### Results for crystals of space group C222 that contain germanium: lattice parameter a and density

This entry records lattice parameter a and density of 9 crystals of space group C222 that contain germanium. The values were calculated with LDA, using VASP 6.6.1. Unlike the other columns, the mean atomic mass followed directly from the formula.

| crystal | mean atomic mass (u) | a (Å) | density (g/cm³) |
|---|---|---|---|
| Si4Ge6SnPb | 73 | 5.72 | 5.1 |
| HfSi4Ge6Sn | 70 | 5.53 | 5.1 |
| NbSi4Ge6Sn | 63 | 5.47 | 4.6 |
| Ge2SnO6 | 40 | 5.45 | 3.7 |
| ZrGe2O6 | 37 | 5.41 | 3.2 |
| TiGe2O6 | 32 | 5.37 | 3.1 |
| Si2GeO6 | 25 | 5.11 | 2.9 |
| Ta2NbGe6 | 99 | 4.91 | 10.6 |
| W2MoGe6 | 100 | 4.76 | 11.3 |

In this set, density and lattice parameter a appeared unrelated. At the top of the range in lattice parameter a stood Si4Ge6SnPb with 5.72 Å, and at the bottom W2MoGe6 with 4.76 Å.